Calculated maximum gap near the Fermi level and maximum shift of a host atom of gallium interstitials in crystals that contain phosphorus

For 9 gallium interstitials in crystals that contain phosphorus, I calculated the maximum gap near the Fermi level and maximum shift of a host atom with PBEsol in VASP. The results are in the table below.

\begin{tabular}{lrrrr}
\hline
crystal & crystal structure & defect & max. gap near the Fermi level (eV) & max. shift of a host atom (Å) \\
\hline
AlGa2AsP2 & P3m1 & Ga interstitial, cell of 25 atoms & 0.457 & 0.18 \\
Ga3As2P & P3m1 & Ga interstitial, cell of 25 atoms & 0.305 & 2.35 \\
GaIn4P5 & R3m & Ga interstitial, cell of 31 atoms & 0.387 & 0.09 \\
GaP & zinc blende & Ga interstitial, cell of 33 atoms & 0.574 & 0.10 \\
AlGaIn2P4 & Pmm2 & Ga interstitial, cell of 33 atoms & 0.763 & 0.11 \\
AlGa2P3 & Imm2 & Ga interstitial, cell of 31 atoms & 1.051 & 0.24 \\
Al4GaAsP4 & Cm & Ga interstitial, cell of 31 atoms & 0.978 & 0.24 \\
Ga4As3P & Pmm2 & Ga interstitial, cell of 33 atoms & 0.719 & 0.19 \\
GaAlP2 & P-4m2 & Ga interstitial, cell of 33 atoms & 0.362 & 0.12 \\
\hline
\end{tabular}

The largest maximum gap near the Fermi level belongs to the Ga interstitial in AlGa2P3 (1.051 eV), and the smallest maximum gap near the Fermi level to the Ga interstitial in Ga3As2P (0.305 eV). The maximum shift of a host atom does not follow the maximum gap near the Fermi level in any clear way here.